### Table of minimum direct gap and electron affinity for films with (100) faces

Calculations with PBEsol in CP2K supplied the minimum direct gap and electron affinity shown below for 9 films with (100) faces. The calculations start from structures relaxed beforehand with r2SCAN.

| crystal | crystal structure | film | minimum direct gap (eV) | electron affinity (eV) |
|---|---|---|---|---|
| MgBi2O6(100) | P4_2/mnm | 7.3 Å | 0.7 | 7.145 |
| Ba2SnPbO6(100) | I4/m | 8.9 Å | 0.4 | 5.678 |
| GeSnO4(100) | I-4m2 | 5.9 Å | 1.4 | 5.029 |
| Cs2PdI6(100) | I4/mmm | 9.2 Å | 0.9 | 4.900 |
| HfO2(100) | rutile | 12.0 Å | 4.1 | 3.631 |
| Hf2N2O(100) | C2/m | 11.1 Å | 2.2 | 2.976 |
| SrZrO3(100) | Pnma | 8.7 Å | 3.6 | 2.254 |
| BaClF(100) | P4/nmm | 4.4 Å | 5.6 | 1.752 |
| KLaTiO4(100) | P4/nmm | 7.6 Å | 3.0 | 1.593 |

On the whole, the electron affinity is smaller where the minimum direct gap is larger. Compared with KLaTiO4(100), HfO2(100) has the larger minimum direct gap (4.1 eV against 3.0 eV) and yet the larger electron affinity (3.631 eV against 1.593 eV). Of the crystals listed, BaClF(100) has the largest minimum direct gap, at 5.6 eV, and Ba2SnPbO6(100) the smallest, at 0.4 eV.